Overview of change in volume per atom and distance to the site's neighbours in point defects in crystals that contain carbon

For this table we calculated the change in volume per atom and distance to the site's neighbours of 14 point defects in crystals that contain carbon, using SCAN as implemented in VASP.

<table>
<tr><th>crystal</th><th>crystal structure</th><th>defect</th><th>change in volume (%)</th><th>mean distance to neighbours (Å)</th></tr>
<tr><td>TaC</td><td>rock salt</td><td>P-doped, cell of 32 atoms</td><td>2.9</td><td>2.421</td></tr>
<tr><td>Ti3CN2</td><td>P-3m1</td><td>Cl-doped, cell of 24 atoms</td><td>5.1</td><td>2.386</td></tr>
<tr><td>Hf4C3N</td><td>R-3m</td><td>25% Zr</td><td>1.6</td><td>2.348</td></tr>
<tr><td>Hf4NbC5</td><td>I4/mmm</td><td>20% O</td><td>-0.8</td><td>2.326</td></tr>
<tr><td>HfC</td><td>rock salt</td><td>Zr-doped, cell of 32 atoms</td><td>0.4</td><td>2.326</td></tr>
<tr><td>Ti5Al2C3</td><td>R-3m</td><td>6.67% Nb</td><td>0.7</td><td>2.225</td></tr>
<tr><td>Al4CO4</td><td>Cmc2_1</td><td>12.5% S</td><td>5.3</td><td>2.187</td></tr>
<tr><td>SiSnC2</td><td>P3m1</td><td>25% Ga</td><td>2.4</td><td>2.052</td></tr>
<tr><td>Cs4PdPtC4</td><td>P-3m1</td><td>Ag-doped, cell of 40 atoms</td><td>0.7</td><td>2.006</td></tr>
<tr><td>SiC</td><td>P3m1</td><td>20% B</td><td>4.2</td><td>2.006</td></tr>
<tr><td>Ti2Si3C5</td><td>R3m</td><td>6.67% N</td><td>-0.6</td><td>1.944</td></tr>
<tr><td>CaCO3</td><td>R-3c</td><td>25% Al</td><td>4.1</td><td>1.687</td></tr>
<tr><td>CsCSN</td><td>Pnma</td><td>25% B</td><td>0.6</td><td>1.317</td></tr>
<tr><td>MgCO3</td><td>R-3c</td><td>N-doped, cell of 30 atoms</td><td>1.0</td><td>1.309</td></tr>
</table>

If you compare distance to the site's neighbours with change in volume per atom row by row, no consistent trend shows up.